A table of crystals of space group I4_1/amd: volume per atom and density

Using CHGNet 0.3.0 in the chgnet package, we calculated the volume per atom and density of 13 crystals of space group I4_1/amd, and the results are collected in the table below. The mean atomic mass is given by the formula of each crystal, not by the calculations.

| crystal | mean atomic mass (u) | volume per atom (Å³) | density (g/cm³) |
|---|---|---|---|
| HfSiO4 | 45.1 | 11.0 | 6.8 |
| NbAl | 59.9 | 16.9 | 5.9 |
| BaCu2O2 | 59.3 | 16.9 | 5.8 |
| Cu4O3 | 43.2 | 12.3 | 5.8 |
| EuSi2 | 69.4 | 20.8 | 5.5 |
| ZnCu2O4 | 36.6 | 11.4 | 5.3 |
| GdVO4 | 45.4 | 14.2 | 5.3 |
| CeO2 | 57.4 | 18.2 | 5.2 |
| Ti2N | 36.6 | 12.5 | 4.9 |
| LiTiO2 | 21.7 | 8.9 | 4.0 |
| Cu2OF2 | 36.2 | 16.6 | 3.6 |
| CaSi2 | 32.1 | 20.8 | 2.6 |
| Al | 27.0 | 18.9 | 2.4 |

A higher mean atomic mass tends to go with a higher density in this table. The trend is not without exceptions. The mean atomic mass of EuSi2 is higher than that of HfSiO4, 69.4 u compared with 45.1 u, but the density of EuSi2 is lower: 5.5 g/cm³ against 6.8 g/cm³. The volume per atom explains why EuSi2 falls behind HfSiO4 on density despite its heavier atoms. At 20.8 Å³ against 11.0 Å³, the extra room more than offsets the extra mass. Of all the crystals here, HfSiO4 has the highest density, at 6.8 g/cm³, and Al the lowest density, at 2.4 g/cm³.